The table gives work function and surface energy for 10 films that contain silver, calculated with PBE in VASP.

| crystal | crystal structure | film | work function (eV) | surface energy (J/m²) |
|---|---|---|---|---|
| In2Ag(101) | I4/mcm | 11.1 Å | 4.0 | 0.440 |
| LiAg3Pd2H4(010) | Amm2 | 4.6 Å | 4.5 | 0.509 |
| LiAg2Ge(110) | Heusler | 9.1 Å | 4.2 | 0.654 |
| LiCdAg2(110) | Heusler | 7.0 Å | 3.9 | 0.678 |
| InAg3(100) | I4/mmm | 6.3 Å | 4.1 | 0.734 |
| Al2CuAg(100) | Imm2 | 7.3 Å | 4.2 | 0.904 |
| YAgPb(10-10) | P-62m | 19.6 Å | 3.1 | 1.026 |
| ScAg2(110) | I4/mmm | 12.6 Å | 4.0 | 1.063 |
| ScAg(110) | CsCl type | 9.7 Å | 3.6 | 1.113 |
| ZnAgPt2(110) | P4/mmm | 6.1 Å | 4.9 | 1.410 |

In these data, surface energy does not follow work function in any clear way.